Density, mean nearest-neighbour distance and formation energy, computed for crystals of space group R3m that contain nitrogen

VASP 6.6.1 calculations with PBEsol supplied the density, mean nearest-neighbour distance and formation energy of the 17 crystals of space group R3m that contain nitrogen tabulated below. Mean atomic masses in the table come directly from the formulas, not from the calculations.

\begin{tabular}{lrrrr}
\hline
crystal & density (g/cm³) & mean nearest-neighbour distance (Å) & formation energy (eV/atom) & mean atomic mass (u) \\
\hline
AlGa3P3N & 4.057 & 2.134 & -0.388 & 42.9 \\
Al4GaN5 & 3.858 & 1.898 & -1.319 & 24.8 \\
Al4InAs4N & 4.202 & 2.313 & -0.300 & 53.6 \\
CaPCN & 2.084 & 1.657 & -0.413 & 24.3 \\
Y2Al2GaN5 & 4.589 & 1.973 & -1.126 & 37.2 \\
Hf6TaC4N3 & 13.590 & 2.248 & -1.334 & 95.9 \\
Al4InP4N & 3.114 & 2.248 & -0.441 & 36.1 \\
CaScAgN2 & 5.008 & 2.208 & -0.595 & 44.2 \\
Al4Sb2PN & 3.799 & 2.307 & -0.142 & 49.6 \\
Li2Cd2AsN & 5.579 & 2.336 & -0.155 & 54.6 \\
YSc3Al3N7 & 4.598 & 2.159 & -1.632 & 28.8 \\
HfSnNO & 8.680 & 2.259 & -1.651 & 81.8 \\
Ti3Nb2V2N7 & 6.675 & 2.093 & -1.519 & 37.8 \\
Al4InSb4N & 4.579 & 2.464 & 0.038 & 72.4 \\
Hf2TiNb2N5 & 10.341 & 2.181 & -1.675 & 66.1 \\
In7As2N5 & 6.561 & 2.248 & 0.094 & 73.1 \\
NaNO3 & 2.330 & 1.506 & -1.030 & 17.0 \\
\hline
\end{tabular}

Between CaPCN, at 2.084 g/cm³, and Hf6TaC4N3, at 13.590 g/cm³, lie all other densities of the table. Crystals with a higher density tend to have a higher mean atomic mass as well. Compared with Al4Sb2PN, YSc3Al3N7 has a higher density, 4.598 g/cm³ against 3.799 g/cm³. Even so, its mean atomic mass of 28.8 u is lower than that of Al4Sb2PN, 49.6 u. With more room per atom (21.66 Å³ compared with 10.39 Å³ for YSc3Al3N7), Al4Sb2PN is less dense even though its atoms are heavier. Density is the mean atomic mass divided by the volume per atom, and here the volume wins.